Calculated band gaps of crystals of space group Pmm2

For 10 crystals of space group Pmm2, the table gives the band gaps as calculated with r2SCAN. The calculations were run in the unnamed code. Before these calculations, the structures had been relaxed with a different method, r2SCAN+rVV10. The mean atomic mass is taken from the formula of each crystal and does not come from the calculations.

| crystal | band gap (eV) | mean atomic mass (u) |
|---|---|---|
| Nb2WMoSe6S2 | 0.000 | 84 |
| NbMoSe3S | 0.000 | 76 |
| HfTa2GeO8 | 1.083 | 62 |
| MgSn5O6 | 0.213 | 59 |
| HfGeSn2O8 | 1.543 | 51 |
| MgGe3Sn2O6 | 1.006 | 48 |
| HfNb2GeO8 | 0.000 | 47 |
| HfTi2GeO8 | 2.826 | 40 |
| HfSi2GeO8 | 3.911 | 36 |
| AlBN2 | 3.249 | 16 |

Taken together, the 3 crystals in the table that contain niobium have a mean band gap of 0.000 eV. For the other crystals, the mean is 1.976 eV. Across most of the table, the crystals with a higher mean atomic mass are the ones with a smaller band gap. This does not hold for HfTa2GeO8 and HfNb2GeO8. Although HfTa2GeO8 has the higher mean atomic mass of the two (62 u against 47 u), its band gap is larger, at 1.083 eV against 0.000 eV.